**Crystals that contain nitrogen, calculated density, mean nearest-neighbour distance and formation energy**

The following density, mean nearest-neighbour distance and formation energy of 16 crystals that contain nitrogen come from calculations I ran in UPET 0.3.1 with PET-OMat-S+D3(BJ). The mean atomic mass column comes from the formula alone, not from the calculations.

```
crystal        structure  density (g/cm³)  mean atomic mass (u)  mean nearest-neighbour distance (Å)  formation energy (eV/atom)
Ga6PN5             P-6m2             4.21                 43.28                               1.9385                        0.20
Sn3N4               P31c             5.74                 58.88                               2.0383                        0.16
InBN2              P-4m2             6.37                 38.41                               1.7814                       −0.10
Ga3InN4             P3m1             6.29                 47.50                               1.9718                       −0.42
AlGaInB3P3N3          P3             4.28                 31.57                               1.7870                       −0.52
Hf3GeSn2N8            Pm             7.37                 68.40                               1.9962                       −0.76
Ga3AlN4             P3m1             5.40                 36.52                               1.9277                       −0.85
ScInN2            P4/mmm             6.49                 46.95                               2.2846                       −0.94
YScInN3             Imm2             6.28                 48.45                               2.2923                       −1.28
YAl5N6             P-3m1             4.65                 25.65                               2.0678                       −1.36
Sc6AlGa2InN10       Amm2             5.28                 34.55                               2.1504                       −1.36
MgZrN2              R-3m             5.28                 35.89                               2.2292                       −1.58
ScAlN2                Cm             4.23                 24.99                               2.0772                       −1.68
LuScAlN3            Imm2             7.27                 48.15                               2.1427                       −1.73
Sc3AlN4           P2_1/m             4.30                 27.23                               2.1570                       −1.89
Hf2BrN2Cl            R3m             7.90                 83.39                               2.3430                       −2.02
```

Ga6PN5 has the highest formation energy in the table, at 0.20 eV/atom, and Hf2BrN2Cl the lowest, at −2.02 eV/atom. Crystals with a higher formation energy mostly have a smaller mean nearest-neighbour distance. ScInN2 goes against this. Its formation energy is higher than that of ScAlN2 (−0.94 eV/atom against −1.68 eV/atom), yet its mean nearest-neighbour distance is larger (2.2846 Å against 2.0772 Å). YScInN3 and LuScAlN3 likewise go against the tendency. Although YScInN3 has the higher formation energy of the two, at −1.28 eV/atom versus −1.73 eV/atom for LuScAlN3, its mean nearest-neighbour distance of 2.2923 Å is larger than that of LuScAlN3, which is 2.1427 Å. Averaged over the 6 crystals that contain scandium, the formation energy is −1.48 eV/atom. For the rest it is −0.72 eV/atom.